# Maximum shift of a host atom and defect formation energy of point defects in crystals that contain gallium

In the following table, 9 point defects in crystals that contain gallium are compared by their maximum shift of a host atom and defect formation energy. These values come from calculations with SevenNet-l3i5 in SevenNet.

| crystal | crystal structure | defect | max. shift of a host atom (Å) | defect formation energy (eV) |
|---|---|---|---|---|
| GaP | I-4m2 | P interstitial, +1.2% biaxial strain in the (001) plane, cell of 33 atoms | 0.83 | 2.472 |
| Li3AlGa2O6 | Cm | O vacancy (site 2 of 4), cell of 35 atoms | 0.38 | 2.741 |
| NaGaO2 | R-3m | H interstitial, cell of 29 atoms | 0.29 | 1.632 |
| GaAl3As4 | P-43m | Ga interstitial, cell of 33 atoms | 0.27 | 2.025 |
| Al3Ga2As5 | R3m | Ga vacancy (site 1 of 2), cell of 29 atoms | 0.26 | 2.284 |
| Al2GaIn3N6 | P3m1 | Al-on-In antisite (site 2 of 3), cell of 36 atoms | 0.23 | -3.177 |
| AlGa2Sb3 | I-4m2 | Sb vacancy (next to 4 Ga), −1% biaxial strain in the (001) plane, cell of 29 atoms | 0.22 | 1.837 |
| Ga2AsP | R3m | Cu interstitial, cell of 29 atoms | 0.07 | 0.984 |
| AlGaMo6 | Pm-3 | Mo-on-Al antisite, cell of 32 atoms | 0.02 | 1.244 |

The defect formation energy ranges from -3.177 eV for the Al-on-In antisite in Al2GaIn3N6 up to 2.741 eV for the O vacancy in Li3AlGa2O6. On the whole, the maximum shift of a host atom tends to be larger where the defect formation energy is higher. The Ga vacancy in Al3Ga2As5 and the H interstitial in NaGaO2 go against this tendency. The Ga vacancy in Al3Ga2As5 has the higher defect formation energy of the two (2.284 eV against 1.632 eV), but its maximum shift of a host atom (0.26 Å) is smaller than that of the H interstitial in NaGaO2 (0.29 Å). All defects considered here are neutral. Their energies refer to atoms exchanged with the pure elements.